# Calculated density and volume per atom for crystals of space group P6_3/mmc

PBEsol calculations in the unnamed plane-wave code gave the density and volume per atom listed here for 6 crystals of space group P6_3/mmc. The mean atomic mass was not calculated but followed from the formula.

```
crystal,mean atomic mass (u),density (g/cm³),volume per atom (Å³)
Ca,40,1.6,40.61
Ti,48,4.3,18.68
Ti3Si,43,4.7,15.10
Se,79,5.4,24.08
V,51,6.3,13.41
Be2Re,68,11.7,9.65
```

On the whole, a higher density went with a smaller volume per atom in this table. The comparison of Se with Ti ran the other way. With 5.4 g/cm³ against 4.3 g/cm³, Se had the higher density, yet its volume per atom of 24.08 Å³ was larger than the 18.68 Å³ of Ti. Density is the mean atomic mass divided by the volume per atom. For Se the mean atomic mass was 79 u, against 48 u for Ti, which made Se denser despite its larger volume per atom. In volume per atom, the table spanned 9.65 Å³ (Be2Re) to 40.61 Å³ (Ca).